# Results for density and volume per atom of crystals of three elements

Calculated values of the density and volume per atom are given below for 11 crystals of three elements. They were obtained with SevenNet-0, using SevenNet.

| crystal | structure | density (g/cm³) | volume per atom (Å³) |
|---|---|---|---|
| ZrTa2N3 | I4/mmm | 11.84 | 11.571 |
| PbBrF | P4/nmm | 7.11 | 23.814 |
| ZrNiP2 | P4/nmm | 6.00 | 14.650 |
| HgPb3Te4 | R3m | 6.23 | 44.364 |
| Zn2CrTe3 | Imm2 | 5.23 | 29.926 |
| Mg6ZnO7 | R-3m | 3.94 | 9.720 |
| NiIr3Si4 | Pm | 11.19 | 13.867 |
| ZrSnO3 | cubic perovskite | 5.80 | 14.766 |
| ZrVSe4 | Pc | 5.80 | 21.874 |
| Ni2BrN | P-6m2 | 6.98 | 12.570 |
| KGdS2 | R-3m | 4.02 | 26.889 |

Within this set of crystals, the volume per atom shows no evident dependence on the density. Dividing the mean atomic mass, in u, by the volume per atom, in Å³, and multiplying by 1.6605 gives the density in g/cm³. Averaged over the 3 crystals that contain nickel, the volume per atom amounts to 13.696 Å³. For the rest of the table the corresponding mean is 22.866 Å³.